For 17 crystals that contain gallium we have calculated the mean nearest-neighbour distance, formation energy and density with MACE-MPA-0, and the runs were done in MACE. The results are tabulated below. The mean atomic mass given in the table is simply taken from the formula of each crystal.

```json
[
  {"crystal": "Al2GaIn3Sb3As3 (Pm)", "mean nearest-neighbour distance (Å)": 2.5989, "mean atomic mass (u)": 88, "formation energy (eV/atom)": -0.21, "density (g/cm³)": 4.967},
  {"crystal": "AlGa4Sb3As2 (Imm2)", "mean nearest-neighbour distance (Å)": 2.5525, "mean atomic mass (u)": 82, "formation energy (eV/atom)": -0.23, "density (g/cm³)": 5.013},
  {"crystal": "AlGaIn3As5 (Cm)", "mean nearest-neighbour distance (Å)": 2.5488, "mean atomic mass (u)": 82, "formation energy (eV/atom)": -0.30, "density (g/cm³)": 4.993},
  {"crystal": "AlGaIn2As4 (Pm)", "mean nearest-neighbour distance (Å)": 2.5292, "mean atomic mass (u)": 78, "formation energy (eV/atom)": -0.31, "density (g/cm³)": 4.877},
  {"crystal": "Ga2CoNi (P4/mmm)", "mean nearest-neighbour distance (Å)": 2.5071, "mean atomic mass (u)": 64, "formation energy (eV/atom)": -0.33, "density (g/cm³)": 8.746},
  {"crystal": "GaInSe3 (R3c)", "mean nearest-neighbour distance (Å)": 2.5152, "mean atomic mass (u)": 84, "formation energy (eV/atom)": -0.42, "density (g/cm³)": 5.688},
  {"crystal": "La2AlGaNi8 (P-6m2)", "mean nearest-neighbour distance (Å)": 2.5316, "mean atomic mass (u)": 70, "formation energy (eV/atom)": -0.42, "density (g/cm³)": 7.797},
  {"crystal": "Al2GaInP4 (Pm)", "mean nearest-neighbour distance (Å)": 2.4048, "mean atomic mass (u)": 45, "formation energy (eV/atom)": -0.45, "density (g/cm³)": 3.384},
  {"crystal": "AlGaSe5 (I-4)", "mean nearest-neighbour distance (Å)": 2.4882, "mean atomic mass (u)": 70, "formation energy (eV/atom)": -0.47, "density (g/cm³)": 4.490},
  {"crystal": "GaAlP2 (Pmc2_1)", "mean nearest-neighbour distance (Å)": 2.3829, "mean atomic mass (u)": 40, "formation energy (eV/atom)": -0.52, "density (g/cm³)": 3.147},
  {"crystal": "ScAlGa2N4 (Cmm2)", "mean nearest-neighbour distance (Å)": 2.0592, "mean atomic mass (u)": 33, "formation energy (eV/atom)": -0.76, "density (g/cm³)": 5.592},
  {"crystal": "LiGaS2 (P3m1)", "mean nearest-neighbour distance (Å)": 2.2720, "mean atomic mass (u)": 35, "formation energy (eV/atom)": -0.92, "density (g/cm³)": 2.823},
  {"crystal": "CsGaS2 (C2/c)", "mean nearest-neighbour distance (Å)": 2.6711, "mean atomic mass (u)": 67, "formation energy (eV/atom)": -1.08, "density (g/cm³)": 3.343},
  {"crystal": "Sc6AlGaN8 (Pmm2)", "mean nearest-neighbour distance (Å)": 2.1818, "mean atomic mass (u)": 30, "formation energy (eV/atom)": -1.57, "density (g/cm³)": 4.554},
  {"crystal": "GaIn3O6 (R3)", "mean nearest-neighbour distance (Å)": 2.0720, "mean atomic mass (u)": 51, "formation energy (eV/atom)": -1.77, "density (g/cm³)": 6.867},
  {"crystal": "Ti2AlGaO6 (R3)", "mean nearest-neighbour distance (Å)": 1.9315, "mean atomic mass (u)": 29, "formation energy (eV/atom)": -2.70, "density (g/cm³)": 4.730},
  {"crystal": "LaLuGa2O6 (R32)", "mean nearest-neighbour distance (Å)": 2.0477, "mean atomic mass (u)": 55, "formation energy (eV/atom)": -2.80, "density (g/cm³)": 7.868}
]
```

The mean nearest-neighbour distance is largest for CsGaS2 (2.6711 Å) and smallest for Ti2AlGaO6 (1.9315 Å). On the whole, crystals with a larger mean nearest-neighbour distance also have a higher mean atomic mass. The tendency is not without exceptions. CsGaS2 goes against this: its mean nearest-neighbour distance is larger than that of GaInSe3 (2.6711 Å against 2.5152 Å), yet its mean atomic mass is lower (67 u against 84 u). LiGaS2 and LaLuGa2O6 also break the pattern. Although LiGaS2 has a larger mean nearest-neighbour distance than LaLuGa2O6 (2.2720 Å and 2.0477 Å respectively), its mean atomic mass is lower: 35 u, compared with 55 u.

Whether every crystal here can actually be made is not something these calculations tell us. Some are known only on paper.